This table holds calculated band gaps for 10 crystals that contain magnesium. The calculations used G0W0@r2SCAN and were run in VASP. Relaxation of the structures was done earlier with r2SCAN, not with the method used here. Unlike the other columns, the mean atomic mass follows directly from the formula.

| crystal | structure | mean atomic mass (u) | band gap (eV) |
|---|---|---|---|
| MgCd2Se3 | P3m1 | 81.0 | 2.06 |
| Mg4Te3Se | Pm-3m | 69.9 | 1.53 |
| MgSe | P4_2/mnm | 51.6 | 4.47 |
| CaMgAlAgS4 | I-4 | 40.9 | 3.74 |
| MgO | CsCl type | 20.2 | 4.90 |
| MgTa2O6 | C2/m | 53.6 | 6.68 |
| MgSe | zinc blende | 51.6 | 4.49 |
| MgSn2PbTe4 | Imma | 122.4 | 0.40 |
| CaMgC2O6 | R-3 | 18.4 | 8.69 |
| MgZn3W4N8 | C2/m | 66.7 | 0.90 |

The largest band gap is found for CaMgC2O6, with 8.69 eV. The smallest is found for MgSn2PbTe4, with 0.40 eV. A larger band gap tends to go with a lower mean atomic mass. This is a tendency, not a strict rule. The tendency does not hold for MgTa2O6 and CaMgAlAgS4. Here MgTa2O6 has the larger band gap, 6.68 eV against 3.74 eV, but a higher mean atomic mass, 53.6 u against 40.9 u. MgCd2Se3 and MgZn3W4N8 also break the trend. The band gap is larger for MgCd2Se3: 2.06 eV against 0.90 eV. The mean atomic mass of MgCd2Se3 is nevertheless higher than that of MgZn3W4N8, at 81.0 u against 66.7 u. The 3 crystals that contain oxygen have a mean band gap of 6.76 eV. The others have a mean of 2.51 eV.